The table below lists the lattice parameter a and effective hole mass of 8 crystals of space group P31m that contain carbon. All values were calculated with r2SCAN in VASP.

```
crystal        a (Å)  hole mass (mₑ)
GeSn6C5       6.3846            0.15
Zn3SiGe2C3S3  5.8461            0.52
Si6SnC5       5.6381            0.47
Si6GeC5       5.5561            0.52
AlIn2Si3C3N3  5.5478            0.51
Si5PbC6       5.4994            0.62
Si5SnC6       5.4625            0.64
Al2InSi3C3N3  5.4488            0.77
```

The effective hole mass mostly runs against the lattice parameter a, so that a larger lattice parameter a tends to come with a smaller effective hole mass. This does not hold for Zn3SiGe2C3S3 and AlIn2Si3C3N3. Although Zn3SiGe2C3S3 has the larger lattice parameter a of the two (5.8461 Å against 5.5478 Å), its effective hole mass is larger, at 0.52 mₑ against 0.51 mₑ.